Below you'll find density and mean nearest-neighbour distance for 17 crystals that contain zirconium. These are calculated values (PBEsol, run in VASP 6.6.1). The values for mean atomic mass follow from the formula alone and weren't calculated.

\begin{tabular}{lrrrr}
\hline
crystal & structure & density (g/cm³) & mean nearest-neighbour distance (Å) & mean atomic mass (u) \\
\hline
ZrNbO4 & P4/mmm & 6.57 & 2.1567 & 41.35 \\
Zr5HfC2N4 & Pm & 8.21 & 2.2802 & 59.55 \\
Zr2PdWSi4 & Pm & 7.74 & 2.5519 & 73.13 \\
ZrSeS & Imma & 4.69 & 2.5919 & 67.42 \\
ZrTiTaNiSi4 & Pm & 6.75 & 2.4064 & 61.38 \\
SrZr2SnO6 & Cmmm & 5.86 & 2.1860 & 48.48 \\
ZrHfCd2O6 & R3 & 7.69 & 2.0861 & 59.05 \\
Zr2HfAlN4 & I-4m2 & 8.35 & 2.1323 & 55.49 \\
ZrTiPb2O6 & Pmm2 & 7.94 & 2.0361 & 64.95 \\
ZrAlWC & P3m1 & 8.85 & 2.3346 & 78.51 \\
Zr2TiTaSi8 & P2 & 5.82 & 2.5642 & 53.00 \\
CaZr2PbO6 & Pmm2 & 6.13 & 2.1060 & 52.57 \\
Zr5HfN6 & P2/m & 8.48 & 2.2557 & 59.89 \\
Zr2FeBiTe2 & P-4m2 & 8.77 & 2.8981 & 117.08 \\
Zr3Cu4Si2 & P-62m & 7.13 & 2.4892 & 64.89 \\
Zr4GeAs7 & Pm & 7.16 & 2.7118 & 80.17 \\
Zr2NbMoB8 & Pmmm & 6.72 & 2.0169 & 38.15 \\
\hline
\end{tabular}

Broadly, the crystals with a larger mean nearest-neighbour distance are the ones with a higher mean atomic mass, though there are exceptions. It doesn't hold for Zr2TiTaSi8 and ZrTiPb2O6. With 2.5642 Å against 2.0361 Å, Zr2TiTaSi8 has the larger mean nearest-neighbour distance of the two, yet its mean atomic mass (53.00 u) is lower than that of ZrTiPb2O6 (64.95 u). At the top end for mean nearest-neighbour distance is Zr2FeBiTe2 with 2.8981 Å. At the bottom is Zr2NbMoB8 with 2.0169 Å.